## Table of work function, surface energy and density of states near the Fermi level for films that contain niobium

For 9 films that contain niobium, the table gives the work function, surface energy and density of states near the Fermi level as calculated in Quantum ESPRESSO at the LDA level.

| crystal | crystal structure | film | work function (eV) | surface energy (J/m²) | DOS within 0.2 eV of the Fermi level (states/eV per atom) |
|---|---|---|---|---|---|
| Ta2NbC3(10-10) | P-3m1 | 8.1 Å | 4.5 | 3.9 | 0.38 |
| Ba2TiNbS6(10-10) | P-3m1 | 17.3 Å | 3.9 | 0.4 | 0.11 |
| NbSiC2(10-10) | P6_3mc | 8.2 Å | 4.1 | 1.8 | 0.28 |
| Ta2NbCN2(010) | Amm2 | 18.2 Å | 4.7 | 3.8 | 0.39 |
| Nb2AsP(100) | Imm2 | 10.0 Å | 4.8 | 2.8 | 0.59 |
| NbW(010) | Cmmm | 9.0 Å | 4.9 | 3.0 | 0.87 |
| NbW2CN2(11-20) | P-6m2 | 5.8 Å | 4.7 | 3.5 | 0.49 |
| NbAs2(110) | C2/m | 9.3 Å | 5.1 | 1.6 | 0.45 |
| NbN(11-20) | WC type | 10.2 Å | 4.3 | 3.4 | 0.47 |

Compared pair by pair, the crystal whose density of states near the Fermi level is higher usually has the larger work function too. Nb2AsP(100) and NbAs2(110) go against this tendency. Nb2AsP(100) has the higher density of states near the Fermi level (0.59 states/eV per atom against 0.45 states/eV per atom), yet its work function is smaller: 4.8 eV against 5.1 eV. The work function is largest for NbAs2(110), at 5.1 eV, and smallest for Ba2TiNbS6(10-10), at 3.9 eV.